The table contains 6 point defects in crystals that contain zinc together with their density of states near the Fermi level, maximum shift of a host atom and outward shift of the neighbours, which were calculated with PBEsol in VASP 6.6.1.

| crystal | crystal structure | defect | DOS within 0.4 eV of the Fermi level (states/eV per atom) | max. shift of a host atom (Å) | mean outward shift of neighbours (Å) |
|---|---|---|---|---|---|
| ZrZn2 | cubic Laves | Zr vacancy, cell of 23 atoms | 0.77 | 0.21 | -0.02 |
| VZn3 | Cu3Au type | Zn-on-V antisite, cell of 32 atoms | 0.50 | 0.02 | 0.02 |
| ZnAg6Sn | Pmm2 | Sn-on-Zn antisite, cell of 32 atoms | 0.28 | 0.07 | 0.06 |
| ZnAu | CsCl type | Zn-on-Au antisite, cell of 32 atoms | 0.23 | 0.07 | 0.02 |
| NaZnSb | P4/nmm | Zn-on-Na antisite, −1.5% biaxial strain in the (001) plane, cell of 24 atoms | 0.19 | 0.09 | -0.04 |
| Na2Zn2SbAs | P4mm | Zn-on-Na antisite (9-fold site), cell of 24 atoms | 0.17 | 0.13 | -0.05 |

Crystals with a larger outward shift of the neighbours tended to have a smaller maximum shift of a host atom. The Sn-on-Zn antisite in ZnAg6Sn and the Zn-on-V antisite in VZn3 went against this. With 0.06 Å, the Sn-on-Zn antisite in ZnAg6Sn had a larger outward shift of the neighbours than the Zn-on-V antisite in VZn3, which had 0.02 Å. Even so, the maximum shift of a host atom of the Sn-on-Zn antisite in ZnAg6Sn, 0.07 Å, was larger than that of the Zn-on-V antisite in VZn3, 0.02 Å. The Sn-on-Zn antisite in ZnAg6Sn had the largest outward shift of the neighbours of all the crystals, 0.06 Å, whereas the outward shift of the neighbours of the Zn-on-Na antisite in Na2Zn2SbAs was the smallest, -0.05 Å.